Table of change in volume per atom and distance to the site's neighbours for point defects in crystals that contain nitrogen

For 10 point defects in crystals that contain nitrogen, the change in volume per atom and distance to the site's neighbours were calculated with MACE-MPA-0 in MACE and are given in the table.

| crystal | crystal structure | defect | change in volume (%) | mean distance to neighbours (Å) |
|---|---|---|---|---|
| Cu2NF | P-4m2 | 25% C | −0.9 | 1.8974 |
| AlN | zinc blende | Co-doped, cell of 54 atoms | −0.5 | 1.9758 |
| Zr3Hf3N4O6 | Cm | 12.5% C | 0.3 | 2.1505 |
| HfNbCN | R3m | Ti-doped, cell of 28 atoms | −1.1 | 2.2154 |
| MoN | P6_3/mmc | Ga-doped, cell of 32 atoms | 0.6 | 2.2196 |
| ZrTiN2 | R-3m | Fe-doped, cell of 28 atoms | 0.0 | 2.2225 |
| Si3Ge3N8 | Pm | S-doped, cell of 28 atoms | 2.9 | 2.2243 |
| ScAlGa4N6 | Cm | S-doped, cell of 36 atoms | 2.8 | 2.3067 |
| Mg2InSbN4 | Pmn2_1 | Bi-doped, cell of 32 atoms | 2.7 | 2.3464 |
| Al4P3N | P-43m | Se-doped, cell of 32 atoms | 0.5 | 2.4978 |

Crystals with a larger distance to the site's neighbours tend to have a larger change in volume per atom as well. Se-doped Al4P3N does not follow this tendency. Compared with S-doped Si3Ge3N8, it has the larger distance to the site's neighbours (2.4978 Å against 2.2243 Å), but the smaller change in volume per atom (0.5 % against 2.9 %). A distance to the site's neighbours of 2.4978 Å is calculated for Se-doped Al4P3N, the largest value in the table. The smallest, 1.8974 Å, belongs to Cu2NF with 25% C.